# Calculated outward shift of the neighbours, density of states near the Fermi level, defect formation energy and maximum shift of a host atom of hafnium vacancies

The following table contains calculated values of outward shift of the neighbours, density of states near the Fermi level, defect formation energy and maximum shift of a host atom for 9 hafnium vacancies. The calculations were carried out in GPAW with PBE.

| crystal | crystal structure | defect | mean outward shift of neighbours (Å) | DOS within 0.4 eV of the Fermi level (states/eV per atom) | defect formation energy (eV) | max. shift of a host atom (Å) |
|---|---|---|---|---|---|---|
| Hf3Ge2 | P4/mbm | Hf vacancy (6-fold site), cell of 29 atoms | -0.07 | 0.665 | 3.1 | 0.16 |
| HfFe2 | cubic Laves | Hf vacancy, cell of 23 atoms | -0.04 | 0.890 | 2.4 | 0.26 |
| ZrHfGe2S2 | P4mm | Hf vacancy, cell of 23 atoms | 0.01 | 0.219 | 3.0 | 0.11 |
| HfB2 | P6/mmm | Hf vacancy, cell of 23 atoms | -0.01 | 0.166 | 2.3 | 0.02 |
| Hf2Ge | I4/mcm | Hf vacancy, cell of 23 atoms | -0.01 | 0.674 | 3.0 | 0.17 |
| Hf2Ti2P3 | R3 | Hf vacancy (next to 6 P and 3 Ti), cell of 27 atoms | -0.04 | 0.582 | 2.1 | 0.10 |
| HfTiC2 | R-3m | Hf vacancy, cell of 27 atoms | 0.07 | 0.290 | 8.7 | 0.07 |
| HfNbC2 | Pmmn | Hf vacancy, cell of 31 atoms | 0.06 | 0.269 | 6.6 | 0.11 |
| HfTa2C3 | P-3m1 | Hf vacancy, cell of 23 atoms | 0.06 | 0.260 | 6.0 | 0.09 |

It can be seen that outward shift of the neighbours and defect formation energy mostly rise together: the crystals with a larger outward shift of the neighbours usually have a higher defect formation energy. The trend does not hold everywhere. Compared with the Hf vacancy in Hf3Ge2, the Hf vacancy in HfB2 has a larger outward shift of the neighbours (-0.01 Å against -0.07 Å), but its defect formation energy is lower (2.3 eV against 3.1 eV).